Below are calculated band gap, ionisation energy and electron affinity for 7 films that contain phosphorus. The calculations used HSE03 and ran in VASP. The atom positions and cell shapes come from an earlier relaxation with PBE.

| crystal | crystal structure | film | band gap (eV) | ionisation energy (eV) | electron affinity (eV) |
|---|---|---|---|---|---|
| ZnGeP2(110) | I-42d | 5.8 Å | 0.74 | 5.76 | 5.025 |
| Al5As4P(11-20) | R3m | 6.0 Å | 0.77 | 5.74 | 4.971 |
| In3AsP2(100) | I-4m2 | 6.4 Å | 1.02 | 5.36 | 4.338 |
| ZnSnAsP(010) | Cc | 12.3 Å | 0.99 | 5.30 | 4.313 |
| AlGa2SbP2(11-20) | P3m1 | 8.1 Å | 1.41 | 5.32 | 3.914 |
| Al2In3As4P(010) | Cm | 8.4 Å | 1.78 | 5.51 | 3.727 |
| Na3P(0001) | P6_3/mmc | 4.4 Å | 0.79 | 2.80 | 2.010 |

There is a clear trend. A higher ionisation energy tends to come with a larger electron affinity. A few crystals may break it. Al2In3As4P(010) and ZnSnAsP(010) go against the trend. The ionisation energy is 5.51 eV for Al2In3As4P(010) and 5.30 eV for ZnSnAsP(010). But the electron affinity is 3.727 eV for Al2In3As4P(010) and 4.313 eV for ZnSnAsP(010), so it is smaller for Al2In3As4P(010). ZnGeP2(110) has the largest electron affinity in the table, at 5.025 eV. Na3P(0001) has the smallest, at 2.010 eV.